### Crystals that contain gallium: volume per atom, formation energy and density

The table lists the volume per atom, formation energy and density of 6 crystals that contain gallium, calculated with SevenNet-0 in SevenNet. The column of mean atomic mass is derived from the formula alone and involves no calculation.

| crystal | structure | volume per atom (Å³) | formation energy (eV/atom) | density (g/cm³) | mean atomic mass (u) |
|---|---|---|---|---|---|
| Sc6Al3Ga2BN12 | P31m | 12.2 | -1.24 | 3.785 | 27.9 |
| AlGa | Cm | 17.4 | 0.03 | 4.602 | 48.4 |
| GaIn2AsP2 | P3m1 | 25.6 | -0.25 | 4.720 | 72.7 |
| NbGaO4 | I-4m2 | 12.7 | -2.20 | 4.948 | 37.8 |
| Ga2In2As3P | Cm | 25.9 | -0.27 | 5.017 | 78.1 |
| ScGa2InN4 | P2/m | 11.2 | -0.42 | 6.605 | 44.4 |

At 0.03 eV/atom, the formation energy of AlGa is the highest in the table. The lowest is that of NbGaO4, at -2.20 eV/atom. Crystals with a higher formation energy mostly have a higher mean atomic mass as well. The tendency does not hold for AlGa and Ga2In2As3P. Although the formation energy of AlGa, 0.03 eV/atom, is higher than that of Ga2In2As3P, -0.27 eV/atom, its mean atomic mass of 48.4 u is lower than the 78.1 u of Ga2In2As3P. Splitting the table gives a mean formation energy of -0.31 eV/atom for the 3 crystals that contain indium and -1.14 eV/atom for all others. Not all crystals listed here are known to be makeable, and calculations of this kind cannot show it. Some exist only on paper.